### Results for crystals that contain tin: elastic constant C13 and Grüneisen parameter

Here you find 13 crystals that contain tin. For each of them, the elastic constant C13 and Grüneisen parameter were calculated with PBEsol in VASP, and the table shows the results.

```
crystal     structure  C13 (GPa)  Grüneisen parameter at 300 K
CuAuSn         I4/mmm       93.4                          2.72
SnPb2S3         P-3m1       46.6                          2.41
Rb2HgSnTe4      I-42m        8.4                          1.29
MgSnO3            R-3       83.0                          1.24
SrGaSnH          P3m1       20.6                          1.22
NaSnN          P6_3mc       14.6                          1.16
ZnSnP2          I-42d       54.8                          0.68
Ge5Sn           I-4m2       41.7                          0.64
Si2GeSn         P-4m2       47.4                          0.57
SrSnB2O6          R-3       78.7                          0.57
Si5Sn           I-4m2       55.5                          0.46
CdSnF6            R-3       16.8                          0.46
SnSiO4            I-4       15.3                          0.10
```

- If you sort the crystals by Grüneisen parameter, the elastic constant C13 column shows no clear pattern.
- The highest elastic constant C13 in the table belongs to CuAuSn and the lowest elastic constant C13 to Rb2HgSnTe4.
- A close Grüneisen parameter does not mean a close elastic constant C13. For MgSnO3, the Grüneisen parameter is 1.24 and the elastic constant C13 83.0 GPa, for SrGaSnH the Grüneisen parameter is 1.22 and the elastic constant C13 20.6 GPa.